**Crystals that contain copper: band gap and mean nearest-neighbour distance**

Calculated with HSE03 in the unnamed code: band gap and mean nearest-neighbour distance of 12 crystals that contain copper. Unlike the other columns, the mean atomic mass needs no calculation. The formula fixes it.

| crystal | band gap (eV) | mean nearest-neighbour distance (Å) | mean atomic mass (u) |
|---|---|---|---|
| CuCSN (R3m) | 3.305 | 1.48 | 30.4 |
| Cu2AgC3S3N3 (Cm) | 3.085 | 1.50 | 34.1 |
| CuAg2C3S3N3 (Cm) | 3.039 | 1.52 | 37.8 |
| AlCuO2 (R-3m) | 3.214 | 1.87 | 30.6 |
| InCu2N (R-3m) | 0.000 | 2.27 | 64.0 |
| ZnCu2SnSe3S (Cm) | 0.611 | 2.38 | 72.5 |
| CdCu2SnSe3S (Cm) | 0.630 | 2.42 | 78.4 |
| CaCu2SnSe3S (Cm) | 1.407 | 2.46 | 69.4 |
| CuAuSn (R-3m) | 0.000 | 2.62 | 126.4 |
| CuAgSn (R-3m) | 0.000 | 2.63 | 96.7 |
| In2CuAu2Sb (R3m) | 0.000 | 2.73 | 134.8 |
| InCuSn (R-3m) | 0.000 | 2.75 | 99.0 |

Mean band gap: 3.143 eV for the 3 crystals that contain carbon, 0.651 eV for the others. Sorting by band gap brings out an inverse trend. A larger band gap generally means a lower mean atomic mass. The tendency does not always hold. For CdCu2SnSe3S, the band gap is larger than for InCu2N (0.630 eV against 0.000 eV), and still its mean atomic mass is higher (78.4 u against 64.0 u).